The values of gap between filled and empty levels and maximum atomic spin moment in the table come from WC calculations in Quantum ESPRESSO on 6 point defects in crystals that contain nitrogen. Before these calculations, we relax the crystal structures with PBEsol.

```
crystal     crystal structure                                                               defect  gap between filled and empty levels (eV)  max. spin moment of an atom (μB)
SiGe5N8                   I-4                           Ge vacancy (site 1 of 2), cell of 27 atoms                                      0.00                              0.47
Si2N2O                 Cmc2_1                                                              16.7% P                                      0.82                              0.32
YInN2                    R-3m                                          Y vacancy, cell of 27 atoms                                      0.00                              0.28
LiH2N                     I-4                                            S-doped, cell of 32 atoms                                      0.71                              0.25
La2Si3N4O3            P-42_1m                                                              8.33% B                                      0.20                              0.12
BN                     Cmc2_1  Si-doped, +1% biaxial strain in the (11-20) plane, cell of 32 atoms                                      0.15                              0.11
```

The maximum atomic spin moment ranges from 0.11 μB for Si-doped BN to 0.47 μB for the Ge vacancy in SiGe5N8. Sorting by the maximum atomic spin moment leaves the gap between filled and empty levels without any clear pattern.